## Computed density and volume per atom: crystals with the zinc-blende structure

For this exercise we took 12 crystals with the zinc-blende structure and calculated their density and volume per atom with revPBE+D4, using VASP 6.6.1. The results are in the table.

| crystal | density (g/cm³) | volume per atom (Å³) |
|---|---|---|
| HgTe | 7.8 | 35.02 |
| InP | 4.8 | 25.43 |
| CdS | 4.8 | 25.10 |
| ZnSe | 5.3 | 22.55 |
| GaAs | 5.4 | 22.44 |
| BeTe | 5.2 | 21.72 |
| ZnS | 4.2 | 19.26 |
| BeS | 2.5 | 13.80 |
| GaN | 6.2 | 11.20 |
| AlN | 3.3 | 10.26 |
| RhH | 10.2 | 8.45 |
| BN | 3.5 | 5.81 |

In this set of crystals, the density told us little about the volume per atom. We saw no clear pattern between them. Density follows from two numbers: the mean atomic mass and the volume per atom. With the mass in u and the volume in Å³, their ratio times 1.6605 gives the density in g/cm³. Looking down the density column, we found the largest value for RhH (10.2 g/cm³) and the smallest for BeS (2.5 g/cm³).